CP2K was used with PBE+D3(BJ) for all entries. The table holds formation energy, lattice parameter a and density. It covers 7 crystals of space group P-3m1 that contain selenium.

```
crystal   formation energy (eV/atom)  a (Å)  density (g/cm³)
BiSe                          −0.338   4.24              8.2
Cd3TeSe2                      −0.415   4.08              7.0
Zn3TeSe2                      −0.357   3.81              6.6
Zn6SeSO4                      −0.910   3.27              6.4
Mg3TeSe2                      −1.079   3.98              4.4
Mg6SeSO4                      −1.983   3.27              3.6
Ca6SeSO4                      −2.642   3.61              3.4
```

3 of the crystals contain sulfur. Their mean lattice parameter a is 3.38 Å. For the others it is 4.03 Å. The density tends to follow the lattice parameter a. Crystals whose lattice parameter a is larger mostly have a density that is higher. An exception is Ca6SeSO4 compared with Zn6SeSO4. Its lattice parameter a is larger: 3.61 Å versus 3.27 Å. Its density is lower: 3.4 g/cm³ versus 6.4 g/cm³.